## Poisson's ratio, Young's modulus, transverse speed of sound and minimum optical phonon frequency calculated for crystals of space group Pmm2

The following table summarizes the Poisson's ratio, Young's modulus, transverse speed of sound and minimum optical phonon frequency of 10 crystals of space group Pmm2, as calculated with UPET at the PET-OMat-S level.

\begin{tabular}{lrrrr}
\hline
crystal & Poisson's ratio & Young's modulus (GPa) & transverse speed of sound (km/s) & min. optical phonon at Γ (cm⁻¹) \\
\hline
VWN2 & 0.261 & 509.6 & 4.203 & 203.6 \\
FeCoNi2B4 & 0.300 & 323.5 & 4.156 & 151.6 \\
MnFe3 & 0.248 & 343.1 & 3.896 & 159.6 \\
CoCuRu2 & 0.297 & 246.6 & 2.993 & 115.9 \\
Fe3NiPdPt & 0.183 & 184.2 & 2.637 & 71.6 \\
Ni3Pd2PtRu2 & 0.322 & 219.9 & 2.608 & 98.1 \\
CoCu2RhIr2 & 0.305 & 235.0 & 2.514 & 66.9 \\
ScZr2V & 0.363 & 56.1 & 1.944 & 73.0 \\
AlCu4Ag3 & 0.395 & 71.6 & 1.718 & 73.1 \\
NaScBi2As2 & 0.313 & 37.9 & 1.465 & 36.6 \\
\hline
\end{tabular}

The highest minimum optical phonon frequency in the table is found for VWN2 (203.6 cm⁻¹), and the lowest for NaScBi2As2 (36.6 cm⁻¹). A higher minimum optical phonon frequency is generally accompanied by a higher Young's modulus, although the trend is not strict. This tendency does not hold for AlCu4Ag3 and CoCu2RhIr2. Although AlCu4Ag3 has the higher minimum optical phonon frequency of the two (73.1 cm⁻¹ against 66.9 cm⁻¹), its Young's modulus, 71.6 GPa, is lower than that of CoCu2RhIr2, 235.0 GPa.